I ran PET-OMat-S calculations in UPET for 11 crystals that contain niobium. The table gives their density, volume per atom and formation energy.

\begin{tabular}{lrrr}
\hline
crystal & density (g/cm³) & volume per atom (Å³) & formation energy (eV/atom) \\
\hline
ZrNb5N6 (C2/m) & 7.9 & 11.2 & -1.09 \\
NbCr2RuC2 (P4mm) & 7.9 & 11.3 & 0.09 \\
ZrHf2Nb2N5 (Imm2) & 10.1 & 11.5 & -1.47 \\
Zr3NbN4 (P4/mmm) & 7.4 & 11.9 & -1.60 \\
NbCrN2 (P3m1) & 6.0 & 12.0 & -0.62 \\
NbAl6Co (C2/m) & 4.3 & 15.0 & -0.27 \\
Nb5WMo4 (P4/mmm) & 10.1 & 17.0 & -0.08 \\
NbMoS3 (P2\_1/m) & 5.4 & 17.5 & -0.90 \\
NbBrN (Cmmm) & 5.8 & 17.8 & -0.58 \\
NaLiNbSe2 (P3m1) & 4.2 & 22.5 & -0.69 \\
Ta3NbS10 (P4mm) & 3.3 & 34.6 & -0.48 \\
\hline
\end{tabular}

- The largest volume per atom belongs to Ta3NbS10, with 34.6 Å³. The smallest belongs to ZrNb5N6, with 11.2 Å³.
- Density and volume per atom mostly move in opposite directions. Where the density is higher, the volume per atom is usually smaller.
- Nb5WMo4 and Zr3NbN4 go against this. Nb5WMo4 has the higher density, 10.1 g/cm³ against 7.4 g/cm³. Yet its volume per atom is larger, 17.0 Å³ against 11.9 Å³.
- The higher density of Nb5WMo4 comes from the weight of its atoms. Their average mass is 103.2 u, compared with 52.8 u for Zr3NbN4. This holds even though Nb5WMo4 has the larger volume per atom. Density is mean atomic mass divided by volume per atom, and here the mass ratio is larger than the volume ratio.
- Another exception is ZrHf2Nb2N5 compared with ZrNb5N6. ZrHf2Nb2N5 has the higher density, at 10.1 g/cm³ against 7.9 g/cm³. Its volume per atom is nonetheless larger, at 11.5 Å³ against 11.2 Å³ for ZrNb5N6.
- The atoms of ZrHf2Nb2N5 take up more room than those of ZrNb5N6. Yet ZrHf2Nb2N5 is denser. Its atoms are heavier on average, 70.4 u against 53.3 u. Since density is mean atomic mass divided by volume per atom, the heavier atoms outweigh the extra volume.
- The 3 crystals that contain zirconium have a mean volume per atom of 11.5 Å³. The others average 18.5 Å³.